### Films with (100) faces that contain oxygen: ionisation energy and electron affinity

Each of the 19 films with (100) faces that contain oxygen in the table was calculated with HSE06@PBE in GPAW 26.7.0, and the columns give the ionisation energy and electron affinity that came out. Before these calculations, the structures had already been relaxed with PBEsol.

```
crystal             crystal structure                     film  ionisation energy (eV)  electron affinity (eV)
RbTlO(100)                     P4/nmm                   12.7 Å                    3.93                     3.0
Mg10Zn3Sn2O15(100)                  –  13 Å, Sn at the surface                    6.60                     4.1
Mg2Ge3O8(100)                       –  10 Å, Mg at the surface                    6.91                     2.0
ZnCdO2(100)                    Pmn2_1                    8.5 Å                    7.14                     4.9
ZnO(100)                     P4_2/mnm                   11.0 Å                    7.22                     4.5
MgGeO3(100)                      Pnma                   10.3 Å                    7.73                     4.0
MgSiO3(100)                      C2/m                   15.5 Å                    7.93                     2.8
LaTaSi2O8(100)                  I-4m2                    3.4 Å                    7.94                     4.2
InHO2(100)                     Pmn2_1                    6.6 Å                    8.05                     4.7
ZrSi3O8(100)                     Cmmm                    9.1 Å                    8.10                     4.2
AlGaO3(100)                      C2/m                   11.7 Å                    8.16                     3.2
ZrHfO4(100)                      P2_1                   10.1 Å                    8.24                     3.1
LaNbSi2O8(100)                  I-4m2                    6.9 Å                    8.36                     3.8
ZrO2(100)                      Pca2_1                    7.9 Å                    8.54                     3.0
ZrSiO4(100)                     I-4m2                    3.7 Å                    8.59                     3.0
HfSiO4(100)                    P4/nbm                    7.5 Å                    8.81                     2.9
TaAlO4(100)                      C2/m                   17.4 Å                    8.88                     3.2
NbGaO4(100)                     I-4m2                    3.8 Å                    9.12                     3.5
SnO2(100)                      rutile                    9.5 Å                    9.32                     6.4
```

In this table the electron affinity and the ionisation energy show no clear relation to each other. The 3 crystals that contain zinc have a mean electron affinity of 4.5 eV, the others one of 3.6 eV. SnO2(100) has the largest electron affinity in the table, at 6.4 eV, and Mg2Ge3O8(100) has the smallest electron affinity, at 2.0 eV.